Maximum atomic spin moment and lattice parameter c for a set of crystals of space group P6/m

The table below lists the maximum atomic spin moment and lattice parameter c of 8 crystals of space group P6/m. All values were calculated with PBE in VASP. A word of caution: whether all of these crystals can be made is not something these calculations show. Some of them have never left the paper.

```json
[
  {"crystal": "Ta6NbNi6C8", "max. spin moment of an atom (μB)": 0.00, "c (Å)": 2.993},
  {"crystal": "TaNb6Co6C8", "max. spin moment of an atom (μB)": 0.00, "c (Å)": 3.010},
  {"crystal": "Ta7Co6C8", "max. spin moment of an atom (μB)": 0.00, "c (Å)": 2.990},
  {"crystal": "Nb7Mn6B6C2", "max. spin moment of an atom (μB)": 0.00, "c (Å)": 3.121},
  {"crystal": "Nb7Mn6B8", "max. spin moment of an atom (μB)": 0.14, "c (Å)": 3.148},
  {"crystal": "Nb7Fe6C8", "max. spin moment of an atom (μB)": 0.85, "c (Å)": 2.996},
  {"crystal": "Ta7Fe6B8", "max. spin moment of an atom (μB)": 0.98, "c (Å)": 3.189},
  {"crystal": "V7Ni6C8", "max. spin moment of an atom (μB)": 1.91, "c (Å)": 2.830}
]
```

There is no clear trend linking the lattice parameter c to the maximum atomic spin moment in this set. A mean maximum atomic spin moment of 0.20 μB is found for the 5 crystals that contain niobium, against 0.96 μB for the remaining ones.